Table of density and lattice parameter a for crystals of space group P-4m2 that contain antimony

Here we look at 15 crystals of space group P-4m2 that contain antimony. Their density and lattice parameter a were calculated with vdW-DF-cx in SIESTA and are given in the table. We list the mean atomic mass for reference. It is worked out from the formula, not from the calculations.

```
crystal,density (g/cm³),a (Å),mean atomic mass (u)
Al2SbAs,3.928,4.215,63
GaAlSb2,4.751,4.384,85
AlBSb2,4.877,4.023,70
InAlSb2,4.917,4.514,96
In2SbP,5.179,4.421,96
AlGaIn2Sb4,5.187,4.510,102
Ga2SbAs,5.274,4.215,84
AlIn2BSb4,5.324,4.311,94
In2SbAs,5.511,4.497,107
AlIn2TlSb4,5.687,4.603,119
AlTlSb2,5.867,4.553,119
AlIn2AuSb4,5.991,4.475,118
In2SbN,6.186,3.943,91
GaTlSb2,6.393,4.544,129
TlNiSb2,7.153,4.583,127
```

The mean atomic mass and the lattice parameter a mostly rise together here. Not every pair fits. AlIn2AuSb4 has a mean atomic mass of 118 u and InAlSb2 one of 96 u, so the mean atomic mass of AlIn2AuSb4 is higher, but the lattice parameter a of AlIn2AuSb4 is smaller: 4.475 Å, compared with 4.514 Å for InAlSb2. A similar exception appears for In2SbN and Al2SbAs. Here the mean atomic mass of In2SbN is higher, 91 u against 63 u for Al2SbAs, but the lattice parameter a of In2SbN is smaller: 3.943 Å compared with 4.215 Å. Taking only the 4 crystals that contain thallium, we get a mean lattice parameter a of 4.571 Å. The other crystals give 4.319 Å. Calculations of this kind do not show whether all of these crystals can actually be made, and some of them exist only on paper.